For 9 crystals of space group Cm, transverse speed of sound, formation energy and mean nearest-neighbour distance were calculated with PET-MAD-S 1.6 in UPET, and the table gives the results.

```
crystal         transverse speed of sound (km/s)  formation energy (eV/atom)  mean nearest-neighbour distance (Å)
Mg2Zn2HF7                                    3.3                       -2.86                                1.905
Al2GaIn3As3N3                                2.8                       -0.35                                2.107
ZrHf5C5N                                     3.8                       -1.29                                2.299
Ga4InP5                                      3.2                       -0.48                                2.374
Al5GaSbAs3P2                                 3.3                       -0.52                                2.432
Zn3Al3Sb2AsSe3                               2.6                       -0.59                                2.483
Ga6Sb4AsP                                    2.6                       -0.29                                2.490
Ir3TeSe5                                     2.2                       -0.38                                2.498
Ge3Sn5Pb2                                    1.8                        0.09                                2.671
```

Transverse speed of sound and mean nearest-neighbour distance tend to move in opposite directions in this table. An exception is Al5GaSbAs3P2. Its transverse speed of sound, 3.3 km/s, is higher than that of Al2GaIn3As3N3, 2.8 km/s, but its mean nearest-neighbour distance, 2.432 Å, is larger than the 2.107 Å of Al2GaIn3As3N3. Of all entries, ZrHf5C5N has the highest transverse speed of sound (3.8 km/s) and Ge3Sn5Pb2 the lowest (1.8 km/s).